**A look at surface energy, electron affinity, mean nearest-neighbour distance and minimum direct gap in films with (110) faces**

The following table brings together 8 films with (110) faces, with surface energy, electron affinity, mean nearest-neighbour distance and minimum direct gap for each, as calculated with PBEsol in the program Quantum ESPRESSO.

```
crystal	crystal structure	film	surface energy (J/m²)	electron affinity (eV)	mean nearest-neighbour distance (Å)	minimum direct gap (eV)
CsF(110)	rock salt	8.4 Å	0.2	0.741	2.790	4.482
Sc3Al2N5(110)	I4/mmm	4.3 Å	1.2	2.372	2.046	1.197
ZnS(110)	zinc blende	15.1 Å	0.5	3.756	2.289	2.280
GaAlN2(110)	P4/mmm	14.5 Å	1.2	3.665	2.054	1.416
PbSe(110)	rock salt	17.4 Å	0.4	3.989	2.896	0.632
CsCl(110)	CsCl type	17.2 Å	0.2	0.923	3.483	4.542
SrF2(110)	fluorite	10.2 Å	0.6	0.926	2.435	5.547
HfTiO4(110)	Pmc2_1	3.6 Å	0.5	3.610	1.868	3.861
```

The minimum direct gap spans a range from 0.632 eV for PbSe(110) up to 5.547 eV for SrF2(110). In most cases, the crystals with the larger electron affinity turn out to be the ones with the smaller minimum direct gap. ZnS(110) and Sc3Al2N5(110) go against the tendency: ZnS(110) has the larger electron affinity of the two (3.756 eV against 2.372 eV), while its minimum direct gap is larger (2.280 eV against 1.197 eV). A near tie in electron affinity (3.665 eV for GaAlN2(110), 3.610 eV for HfTiO4(110)) does not carry over to the minimum direct gap, which is 1.416 eV for GaAlN2(110) and 3.861 eV for HfTiO4(110).